# Results for point defects in crystals that contain copper, density of states near the Fermi level and change in volume per atom

All 11 point defects in crystals that contain copper in the table were run through the unnamed plane-wave code with HSE06 to obtain their density of states near the Fermi level and change in volume per atom.

```
crystal	crystal structure	defect	DOS within 0.4 eV of the Fermi level (states/eV per atom)	change in volume (%)
Cu3SbS4	I-42m	12.5% N	0.333	-6.0
CuAsS	Pnma	N-doped, cell of 24 atoms	0.136	-3.8
Cu2GeSe3	Imm2	Al-doped, cell of 30 atoms	0.157	-0.4
AlCuPt2	P4/mmm	25% Si	0.176	-0.4
BaCu6As2	P4/mmm	12.5% Ge	0.201	0.1
TiAlCu2	Heusler	Hf-doped, cell of 32 atoms	0.326	1.3
Cu3Pd	Cu3Au type	3.7% Au	0.241	1.4
Ti2Cu	I4/mmm	Zr-doped, cell of 27 atoms	0.387	1.6
La2CuO4	I4/mmm	Cl-doped, cell of 35 atoms	0.078	2.9
MgCu2O3	Pmmn	8.33% F	0.192	3.3
Al2Cu	I4/mcm	25% Sb	0.267	10.5
```

For this set, density of states near the Fermi level shows no obvious dependence on change in volume per atom. Range of change in volume per atom: from -6.0 % for Cu3SbS4 with 12.5% N up to 10.5 % for Al2Cu with 25% Sb.